## Crystals that contain selenium: density and volume per atom

In this example, 12 crystals that contain selenium are compared. Their density and volume per atom were calculated with rev-vdW-DF2, using Quantum ESPRESSO. The column of mean atomic mass was not produced by the calculations. It is simply worked out from the formula.

```
crystal      structure  density (g/cm³)  mean atomic mass (u)  volume per atom (Å³)
Ge2Sn2TeSe3         Pm             5.75                 93.40                  27.0
ZrPtSe2S2         P3m1             6.45                 84.73                  21.8
TiWSe2S2          P3m1             6.38                 75.63                  19.7
PbSe          P6_3/mmc             6.62                143.09                  35.9
GaGe2BiSe5        P3m1             6.29                 90.98                  24.0
GeSnSe2         Cmc2_1             5.65                 87.32                  25.7
Ge8Te2Se3S3         Pm             5.10                 73.08                  23.8
W3SnTe2Se6       P-6m2             8.39                116.60                  23.1
Ge2Sn2Te3Se         Pm             6.03                105.56                  29.1
NiSe            P4/nmm             6.65                 68.83                  17.2
Sc2Ge2Se5        P-3m1             4.96                 70.00                  23.5
Cd2Bi2Se5        P-3m1             7.26                115.29                  26.4
```

The largest volume per atom in the table is found for PbSe (35.9 Å³), and the smallest volume per atom for NiSe (17.2 Å³). When the crystals are compared in pairs, the one with the higher mean atomic mass usually also has the larger volume per atom. An exception to this tendency is formed by W3SnTe2Se6 and GeSnSe2. The mean atomic mass of W3SnTe2Se6 is higher (116.60 u against 87.32 u), yet its volume per atom (23.1 Å³) is smaller than that of GeSnSe2 (25.7 Å³). Another exception is seen when ZrPtSe2S2 is compared with Ge8Te2Se3S3. Although the mean atomic mass of ZrPtSe2S2 is higher (84.73 u versus 73.08 u), the volume per atom of ZrPtSe2S2 is smaller, with 21.8 Å³ against 23.8 Å³.